Here are 12 crystals that contain tantalum with their mean nearest-neighbour distance and density, all calculated with LDA in VASP.

<table>
<tr><th>crystal</th><th>structure</th><th>mean nearest-neighbour distance (Å)</th><th>density (g/cm³)</th></tr>
<tr><td>Ta3Nb5</td><td>Pmmm</td><td>2.806</td><td>12.16</td></tr>
<tr><td>Ti3TaTe8</td><td>P-3m1</td><td>2.733</td><td>7.53</td></tr>
<tr><td>TaMo5</td><td>P2/m</td><td>2.689</td><td>11.84</td></tr>
<tr><td>TaPbSe2</td><td>P-6m2</td><td>2.672</td><td>9.77</td></tr>
<tr><td>ZrHfTa2Si4</td><td>Pm</td><td>2.516</td><td>9.84</td></tr>
<tr><td>Ta2NiRuSi2</td><td>R-3m</td><td>2.466</td><td>10.03</td></tr>
<tr><td>Ta3AlC2</td><td>P6_3/mmc</td><td>2.280</td><td>12.76</td></tr>
<tr><td>TiTa5Al2C4</td><td>P3m1</td><td>2.259</td><td>11.40</td></tr>
<tr><td>Ta2MoC3</td><td>C2/m</td><td>2.183</td><td>12.93</td></tr>
<tr><td>TaNb3CN3</td><td>P4mm</td><td>2.175</td><td>10.17</td></tr>
<tr><td>Na4Ta3NbO12</td><td>Im-3m</td><td>2.123</td><td>6.32</td></tr>
<tr><td>TaSbO5</td><td>I4mm</td><td>1.893</td><td>4.97</td></tr>
</table>

The mean nearest-neighbour distance tells you little about the density here. The two show no clear link in this table. Of all the crystals here, Ta3Nb5 comes out with the largest mean nearest-neighbour distance (2.806 Å), while TaSbO5 has the smallest (1.893 Å).